Comparing elastic constant C13, elastic constant C12, minimum direct gap and shear modulus across crystals of space group P4mm

For this part of the report we calculated the elastic constant C13, elastic constant C12, minimum direct gap and shear modulus of 11 crystals of space group P4mm using PBEsol in the unnamed code, and the results are collected in the table.

```
crystal       C13 (GPa)  C12 (GPa)  minimum direct gap (eV)  shear modulus (GPa)
HfTiPb2O6         87.17         87                     2.76                49.44
TiSnPb2O6         84.61         82                     2.23                52.53
CaTi2PbO6         80.77        101                     2.80                49.46
LaAg2BiSe2O2      55.39         65                     0.52                31.68
BaSrCu2S2F2       54.15         35                     1.63                34.84
Sr2Cu2SeSF2       51.88         33                     1.46                34.98
BaSnO2            46.66         84                     1.27                27.23
Th2PIO2           23.93         12                     0.36                42.88
Th2AsIO2          19.32         20                     0.16                45.69
CaSnO2            18.76         74                     1.81                11.83
GeSnO2            13.08        103                     1.72                28.28
```

Crystals with a larger minimum direct gap mostly also have a higher elastic constant C12. One case that goes against this is HfTiPb2O6 compared with GeSnO2. With a minimum direct gap of 2.76 eV against 1.72 eV, HfTiPb2O6 has the larger minimum direct gap, but its elastic constant C12 of 87 GPa is lower than the 103 GPa of GeSnO2. On average, the minimum direct gap is 2.60 eV for the 3 crystals that contain lead and 1.12 eV for the rest.